Crystals that contain phosphorus: elastic constant C12, estimated Vickers hardness and mean nearest-neighbour distance

UPET calculations at the PET-OMAD-S level gave the elastic constant C12, estimated Vickers hardness and mean nearest-neighbour distance of 16 crystals that contain phosphorus shown in the table.

\begin{tabular}{lrrr}
\hline
crystal & C12 (GPa) & estimated Vickers hardness (GPa) & mean nearest-neighbour distance (Å) \\
\hline
Al2In2Sb3P (R3m) & 33.6 & 3 & 2.610 \\
Ga4SbAs2P (R3m) & 36.9 & 5 & 2.441 \\
In5SbAs2P2 (R3m) & 37.1 & 4 & 2.602 \\
Al3In3As5P (P3m1) & 42.5 & 4 & 2.491 \\
Al2PN (P-4m2) & 44.2 & 10 & 2.059 \\
Al5As2P3 (R3m) & 51.6 & 6 & 2.389 \\
GaBSbP (R3m) & 51.7 & 8 & 2.131 \\
Al4GaP5 (R3m) & 53.3 & 7 & 2.365 \\
Al4SbAsP2 (P-42m) & 54.2 & 5 & 2.436 \\
AlGa3P3N (R3m) & 56.9 & 8 & 2.132 \\
Al5InP6 (P31m) & 58.2 & 6 & 2.379 \\
Al3Ga2BP6 (P3m1) & 60.6 & 7 & 2.258 \\
Ga8SbP5N2 (R3m) & 64.0 & 6 & 2.217 \\
Al3P2N (P3m1) & 65.7 & 7 & 2.130 \\
Al4SbP2N (P-4m2) & 76.2 & 5 & 2.255 \\
B4AsPN2 (P-42m) & 110.6 & 24 & 1.753 \\
\hline
\end{tabular}

Of all crystals in the table, B4AsPN2 has the highest elastic constant C12, at 110.6 GPa. Al2In2Sb3P has the lowest, at 33.6 GPa. The elastic constant C12 and the mean nearest-neighbour distance tend to change in opposite directions: crystals with a higher elastic constant C12 mostly have a smaller mean nearest-neighbour distance. This does not hold for Al5InP6 and Al2PN: Al5InP6 has the higher elastic constant C12 of the two, 58.2 GPa compared with 44.2 GPa, while its mean nearest-neighbour distance of 2.379 Å is larger than the 2.059 Å of Al2PN. The 3 crystals that contain boron have a mean elastic constant C12 of 74.3 GPa. For the others, the mean is 51.9 GPa.